Exercise: density and Fermi velocity of crystals of space group R-3m that contain carbon

The density and Fermi velocity of 13 crystals of space group R-3m that contain carbon are given below. These values come from calculations with r2SCAN in VASP.

| crystal | density (g/cm³) | mean Fermi velocity (×10⁵ m/s) |
|---|---|---|
| V2SiC | 5.159 | 2.85 |
| ZrVC2 | 6.327 | 4.16 |
| TaW2C | 16.525 | 4.26 |
| W2GeC | 13.909 | 4.64 |
| Nb2SiC | 6.610 | 4.66 |
| HfAlC2 | 8.511 | 4.70 |
| TaVC2 | 10.506 | 5.00 |
| W2SiC | 13.490 | 5.26 |
| Ta2SiC | 11.894 | 5.32 |
| HfMoC2 | 11.002 | 5.37 |
| TiMoC2 | 6.828 | 5.47 |
| HfWC2 | 14.261 | 6.42 |
| ZrNbC2 | 7.153 | 6.58 |

We look for a trend between the Fermi velocity and the density. This table shows none. Look at the column for the density. Its largest entry, 16.525 g/cm³, is that of TaW2C. Its smallest entry, 5.159 g/cm³, is that of V2SiC. Two crystals can match in the Fermi velocity and still differ in the density. For W2GeC and Nb2SiC the Fermi velocities are 4.64 ×10⁵ m/s and 4.66 ×10⁵ m/s. The densities are 13.909 g/cm³ and 6.610 g/cm³.